The following table gives maximum shift of a host atom and density of states near the Fermi level for 17 point defects in crystals that contain boron, as calculated by the unnamed code at the PBEsol level.

| crystal | crystal structure | defect | max. shift of a host atom (Å) | DOS within 0.4 eV of the Fermi level (states/eV per atom) |
|---|---|---|---|---|
| Co9Ge4B2 | I-42m | H interstitial, cell of 31 atoms | 0.154 | 0.9 |
| LuYB4C4 | P4/m | C vacancy, cell of 39 atoms | 0.494 | 0.2 |
| TiB | Pnma | H interstitial, cell of 33 atoms | 0.037 | 0.5 |
| Cr3B2 | P4/mbm | H interstitial, cell of 31 atoms | 0.219 | 0.8 |
| VMoB4 | Pmmm | V vacancy, cell of 23 atoms | 0.052 | 0.4 |
| WMoB | P3m1 | W-on-Mo antisite, cell of 27 atoms | 0.003 | 0.4 |
| InBP2 | P3m1 | In-on-B antisite, cell of 36 atoms | 0.484 | 0.1 |
| NaPt3B | P6/mmm | Na vacancy (14-fold site), cell of 29 atoms | 0.399 | 0.3 |
| Ta3B4 | Immm | B vacancy (3-fold site), cell of 34 atoms | 0.034 | 0.2 |
| TiB2 | P6/mmm | B vacancy, cell of 23 atoms | 0.027 | 0.3 |
| GaBSb2 | R3m | Ga vacancy, cell of 27 atoms | 0.438 | 0.2 |
| YNi2B2C | I4/mmm | Ni vacancy, cell of 29 atoms | 0.097 | 0.4 |
| W2B | I4/mcm | W vacancy, cell of 23 atoms | 0.110 | 0.5 |
| MgAl3B8 | Pmmm | Al vacancy (site 1 of 2), cell of 47 atoms | 0.106 | 0.1 |
| ThRu3B2 | P6/mmm | Ru-on-B antisite, cell of 36 atoms | 0.494 | 0.6 |
| FeNiB2 | I-4m2 | B vacancy (site 2 of 2), cell of 31 atoms | 0.087 | 0.5 |
| RuB2 | Pmmn | H interstitial, cell of 25 atoms | 0.029 | 0.3 |

No clear dependence of density of states near the Fermi level on maximum shift of a host atom is apparent in these data.